This table holds calculated values of band gap and effective electron mass for 6 crystals of four elements. The calculations used PBE and were run in Quantum ESPRESSO. Structures used here come from earlier relaxations with PBEsol.

| crystal | structure | band gap (eV) | electron mass (mₑ) |
|---|---|---|---|
| Bi2SeCl2O | P-4m2 | 0.85 | 0.286 |
| Mg2ZrHfO6 | Fm-3m | 0.82 | 0.246 |
| RbNaLi2Se4 | P-6m2 | 0.67 | 0.579 |
| Ba2ZrTiO6 | Amm2 | 2.83 | 0.693 |
| BaSrTi2O6 | Pmm2 | 1.90 | 0.597 |
| ZrPbBi2O6 | R32 | 1.07 | 2.816 |

At the top of the band gap range stands Ba2ZrTiO6 with 2.83 eV. At the bottom stands RbNaLi2Se4 with 0.67 eV. The table shows a tendency for the effective electron mass to rise along with the band gap. Compare Bi2SeCl2O and RbNaLi2Se4: the band gap is 0.85 eV for Bi2SeCl2O and 0.67 eV for RbNaLi2Se4, while the effective electron mass is 0.286 mₑ and 0.579 mₑ. Against the tendency, the effective electron mass of Bi2SeCl2O is smaller.